The following values of electron affinity and ionisation energy were calculated for 6 films that contain zirconium with LDA, using CP2K 2026.2. Structural relaxation preceded these calculations and was carried out with PBE.

```
crystal         crystal structure    film  electron affinity (eV)  ionisation energy (eV)
ZrGeTe4(110)               Cmc2_1  11.5 Å                   4.510                   4.945
ZrTiO4(001)                  P2/c   5.2 Å                   3.677                   6.529
ZrO2(001)                I4_1/amd  10.8 Å                   3.316                   6.280
Na4ZrCO6(100)                  C2   4.7 Å                   1.940                   4.318
ZrSO(100)                  P4/nmm  14.4 Å                   5.003                   6.264
ZrTiPb2O6(010)               Amm2   4.0 Å                   3.858                   5.258
```

The ionisation energy varies without clear dependence on the electron affinity in this table. The highest ionisation energy in the table belongs to ZrTiO4(001), at 6.529 eV. The lowest ionisation energy belongs to Na4ZrCO6(100), at 4.318 eV.